Here I have collected lattice parameter a and effective hole mass for 7 crystals of space group I-4m2 that contain phosphorus. All values were calculated with r2SCAN+D3(BJ), using GPAW.

| crystal | a (Å) | hole mass (mₑ) |
|---|---|---|
| AlGa2As2P | 3.953 | 0.21 |
| B3AsP2 | 3.253 | 0.25 |
| Al2InAs2P | 4.044 | 0.25 |
| Al2GaAs2P | 3.956 | 0.27 |
| AlGa2P3 | 3.862 | 0.27 |
| Al2BAs2P | 3.713 | 0.28 |
| Al2GaP3 | 3.863 | 0.32 |

Of all entries, Al2InAs2P shows the largest lattice parameter a (4.044 Å) and B3AsP2 the smallest (3.253 Å). Sorting by lattice parameter a does not bring the effective hole masses into any recognisable order. For the 4 entries that contain gallium, the mean lattice parameter a is 3.909 Å. The remaining entries give 3.670 Å.